## Band gaps across a set of crystals with the zinc-blende structure

Calculations with PW91 in VASP 6.6.1 provide the band gaps of the 8 crystals with the zinc-blende structure gathered in the table below. Before these calculations were made, the structures had been relaxed with a different method, PBEsol. The column of mean atomic masses is derived from the formulae and does not depend on the calculations.

```
crystal	band gap (eV)	mean atomic mass (u)
ZnTe	1.3	96.49
InAs	0.0	94.87
CuBr	0.6	71.72
BeTe	2.0	68.31
SiGe	0.6	50.36
BeSe	2.6	43.99
GaN	1.8	41.87
AlN	3.3	20.49
```

Among these crystals the band gap is largest for AlN, at 3.3 eV, and smallest for InAs, at 0.0 eV. Comparing the mean atomic mass with the band gap, one finds that a higher mean atomic mass goes with a smaller band gap in most of the table. The tendency does not hold everywhere. Compared with CuBr, ZnTe has the higher mean atomic mass (96.49 u against 71.72 u) but a band gap that is larger, 1.3 eV against 0.6 eV.